Computed band gap, mean nearest-neighbour distance and ionisation energy of films that contain scandium

We calculated the band gap, mean nearest-neighbour distance and ionisation energy of 12 films that contain scandium with PBEsol, using VASP, and collected the results in the table below.

```json
[
  {"crystal": "ScNiSb(110)", "crystal structure": "half-Heusler", "film": "4.3 Å", "band gap (eV)": 0.4, "mean nearest-neighbour distance (Å)": 2.419, "ionisation energy (eV)": 3.89},
  {"crystal": "YSc4N5(100)", "crystal structure": "C2/m", "film": "9.3 Å", "band gap (eV)": 0.6, "mean nearest-neighbour distance (Å)": 2.091, "ionisation energy (eV)": 3.81},
  {"crystal": "ScIn2Cu3O6(010)", "crystal structure": "C2/m", "film": "9.8 Å", "band gap (eV)": 0.7, "mean nearest-neighbour distance (Å)": 1.889, "ionisation energy (eV)": 4.47},
  {"crystal": "Sc2GaN3(10-10)", "crystal structure": "–", "film": "8 Å, Sc at the surface", "band gap (eV)": 0.8, "mean nearest-neighbour distance (Å)": 2.018, "ionisation energy (eV)": 4.25},
  {"crystal": "Sc3Al2N5(010)", "crystal structure": "Immm", "film": "6.6 Å", "band gap (eV)": 0.8, "mean nearest-neighbour distance (Å)": 2.101, "ionisation energy (eV)": 3.91},
  {"crystal": "Sc2InN3(010)", "crystal structure": "Immm", "film": "6.8 Å", "band gap (eV)": 1.1, "mean nearest-neighbour distance (Å)": 2.219, "ionisation energy (eV)": 4.09},
  {"crystal": "ScInN2(010)", "crystal structure": "–", "film": "9 Å, Sc at the surface", "band gap (eV)": 1.4, "mean nearest-neighbour distance (Å)": 2.232, "ionisation energy (eV)": 4.19},
  {"crystal": "Sc2GaInO6(10-10)", "crystal structure": "P-3m1", "film": "11.7 Å", "band gap (eV)": 2.0, "mean nearest-neighbour distance (Å)": 2.025, "ionisation energy (eV)": 5.41},
  {"crystal": "ScGaN2(11-20)", "crystal structure": "P3m1", "film": "6.7 Å", "band gap (eV)": 2.0, "mean nearest-neighbour distance (Å)": 1.927, "ionisation energy (eV)": 4.49},
  {"crystal": "Sc2Al3InN6(10-10)", "crystal structure": "P31m", "film": "14.8 Å", "band gap (eV)": 2.1, "mean nearest-neighbour distance (Å)": 1.923, "ionisation energy (eV)": 4.31},
  {"crystal": "ScZnAlO4(11-20)", "crystal structure": "R3m", "film": "6.5 Å", "band gap (eV)": 2.6, "mean nearest-neighbour distance (Å)": 1.877, "ionisation energy (eV)": 5.39},
  {"crystal": "Sc2O3(10-11)", "crystal structure": "R-3c", "film": "8.8 Å", "band gap (eV)": 3.5, "mean nearest-neighbour distance (Å)": 1.990, "ionisation energy (eV)": 5.68}
]
```

- Of the crystals listed, Sc2O3(10-11) had the largest band gap (3.5 eV) and ScNiSb(110) the smallest (0.4 eV).
- Across the table, the ionisation energy and the band gap mostly increased together.
- The tendency did not hold for ScIn2Cu3O6(010) compared with Sc2InN3(010): with a higher ionisation energy (4.47 eV against 4.09 eV), ScIn2Cu3O6(010) had a smaller band gap, 0.7 eV against 1.1 eV.